Calculated maximum shift of a host atom, outward shift of the neighbours and maximum gap near the Fermi level for a set of oxygen vacancies

The table lists 11 oxygen vacancies. For each, the maximum shift of a host atom, outward shift of the neighbours and maximum gap near the Fermi level come from PBEsol calculations run in Quantum ESPRESSO.

```
crystal   crystal structure                                               defect  max. shift of a host atom (Å)  mean outward shift of neighbours (Å)  max. gap near the Fermi level (eV)
MgZn4O5                R-3m            O vacancy (site 1 of 3), cell of 39 atoms                           0.13                                -0.034                                0.29
Ta2O5                  Cmmm            O vacancy (site 3 of 3), cell of 27 atoms                           0.20                                -0.203                                1.23
LiTaO3                  R3c                          O vacancy, cell of 39 atoms                           0.11                                 0.022                                2.99
Sc2SO2             P6_3/mmc                          O vacancy, cell of 29 atoms                           0.07                                 0.059                                1.41
YTaO4                  P2/c            O vacancy (3-fold site), cell of 23 atoms                           0.19                                -0.138                                2.80
LaYO3                  P3m1            O vacancy (site 8 of 9), cell of 44 atoms                           0.21                                 0.016                                2.94
Y2O3                  P-3m1            O vacancy (6-fold site), cell of 29 atoms                           0.06                                 0.055                                2.46
MgZnO2                 P3m1  O vacancy (next to 1 Mg and 3 Zn), cell of 35 atoms                           0.23                                -0.131                                2.05
YAuO2              P6_3/mmc                          O vacancy, cell of 31 atoms                           0.69                                -0.180                                2.29
LaAlO3                 R-3c                          O vacancy, cell of 39 atoms                           0.09                                 0.001                                2.18
Ca6SeSO4              P-3m1            O vacancy (site 2 of 2), cell of 35 atoms                           0.10                                 0.103                                0.51
```

There is a tendency for the outward shift of the neighbours to be smaller in crystals whose maximum shift of a host atom is larger. Not every pair follows the tendency. The O vacancy in LiTaO3 has a larger maximum shift of a host atom than the O vacancy in LaAlO3 (0.11 Å against 0.09 Å), yet its outward shift of the neighbours of 0.022 Å is larger than the 0.001 Å of the O vacancy in LaAlO3. A further exception is the O vacancy in LaYO3 compared with the O vacancy in MgZn4O5. The O vacancy in LaYO3 has the larger maximum shift of a host atom (0.21 Å versus 0.13 Å), while its outward shift of the neighbours of 0.016 Å is larger than that of the O vacancy in MgZn4O5, which is -0.034 Å.